Calculated volume per atom and density for crystals of space group R3m

CP2K 2026.2 was used with rev-vdW-DF2 to calculate volume per atom and density. The calculations cover 16 crystals of space group R3m. The table below gives the results. The chemical formula alone gives the mean atomic mass. It is listed for reference, not as a calculated result.

| crystal | mean atomic mass (u) | volume per atom (Å³) | density (g/cm³) |
|---|---|---|---|
| GaInTeSe | 98 | 30.97 | 5.2 |
| InSb3Te3Se3 | 110 | 30.19 | 6.0 |
| SrCaBr2Cl2 | 60 | 29.47 | 3.4 |
| Ga2In3As3P2 | 77 | 26.03 | 4.9 |
| Zn2PBr | 60 | 24.24 | 4.1 |
| ZnHgS2 | 83 | 23.13 | 5.9 |
| CdSiP2 | 51 | 22.45 | 3.7 |
| Al5As3P2 | 42 | 22.36 | 3.1 |
| WSe2 | 114 | 21.07 | 9.0 |
| ZrSi4Ge2C3 | 38 | 14.79 | 4.3 |
| TaSi4Ge2C3 | 47 | 14.34 | 5.5 |
| V2CoNiSi8 | 37 | 14.06 | 4.4 |
| InAlN2 | 42 | 13.22 | 5.3 |
| Si5GeC4 | 26 | 12.67 | 3.4 |
| ZrHfCN | 74 | 12.17 | 10.1 |
| Si7GeC6 | 24 | 12.04 | 3.4 |

Crystals with a larger volume per atom mostly have a higher mean atomic mass as well. The tendency does not hold for every pair. For SrCaBr2Cl2, the volume per atom is larger than for WSe2 (29.47 Å³ and 21.07 Å³), but the mean atomic mass is lower (60 u and 114 u). A further exception concerns Al5As3P2 and ZrHfCN. Of the two, Al5As3P2 has the larger volume per atom: 22.36 Å³ compared with 12.17 Å³. Yet the mean atomic mass of Al5As3P2 is lower than that of ZrHfCN: 42 u compared with 74 u. The volume per atom is almost equal for ZrHfCN (12.17 Å³) and Si7GeC6 (12.04 Å³). The mean atomic mass, however, is 74 u for the first and 24 u for the second.